For 13 crystals of space group Pmmm that contain iridium, we calculated lattice parameter a and Debye temperature with PET-OMat-S in UPET. The results are in the table.

\begin{tabular}{lrr}
\hline
crystal & a (Å) & elastic Debye temperature (K) \\
\hline
TaCoRhIr & 3.7912 & 437 \\
NbCoNiIr & 3.7189 & 443 \\
MnFe2Ni5Ir4 & 3.6408 & 403 \\
Co3Ni2IrRu2 & 3.6062 & 451 \\
TaCoCuIr & 3.5612 & 373 \\
AlCoNiIr & 3.5419 & 371 \\
AlFeNiIr & 3.4488 & 380 \\
MnAlNiIr & 3.3136 & 352 \\
TaIrO4 & 3.1687 & 410 \\
Ti2TaIrO8 & 3.0786 & 531 \\
Al4NiPtIrRu & 3.0603 & 406 \\
Al4NiIr2Ru & 2.9984 & 469 \\
NiIr & 2.6764 & 385 \\
\hline
\end{tabular}

TaCoRhIr has the largest lattice parameter a, at 3.7912 Å. NiIr has the smallest lattice parameter a, at 2.6764 Å. There is no clear trend between Debye temperature and lattice parameter a among these crystals.